## Crystals that contain gallium and their minimum direct gaps

This table gives minimum direct gaps for 14 crystals that contain gallium. The values are not measured. They were calculated with rev-vdW-DF2, using VASP. The structures used here are not relaxed with the same method. They were relaxed earlier with PBE+D3(BJ). The column with the mean atomic mass was not calculated. It is obtained from the formula of each crystal.

```
crystal             mean atomic mass (u)  minimum direct gap (eV)
Ga7InTe3Se5 (P3m1)                    86                     0.17
Ga3InTe4 (P3m1)                      104                     0.18
Ga2TeSe (P-3m1)                       87                     0.19
GaInSe2 (R3m)                         86                     0.24
Ga3InSe4 (P3m1)                       80                     0.44
GaIn3S4 (Cm)                          68                     0.71
GaSe (P6_3mc)                         74                     0.71
GaSe (P6_3/mmc)                       74                     0.72
TaGaAs2Br2 (Pm)                       93                     0.74
GaInS2 (R3m)                          62                     0.85
GaInS2 (P-3m1)                        62                     0.85
Ga3Se2S (Cm)                          67                     0.88
Ga3InS4 (P3m1)                        57                     1.11
GaS (P6_3/mmc)                        51                     1.48
```

The minimum direct gap and the mean atomic mass tend to move in opposite directions: a larger minimum direct gap usually goes with a lower mean atomic mass. The tendency does not hold for TaGaAs2Br2 and Ga3InSe4. For TaGaAs2Br2, the minimum direct gap is 0.74 eV and the mean atomic mass is 93 u. For Ga3InSe4, they are 0.44 eV and 80 u. So TaGaAs2Br2 has the larger minimum direct gap but the higher mean atomic mass.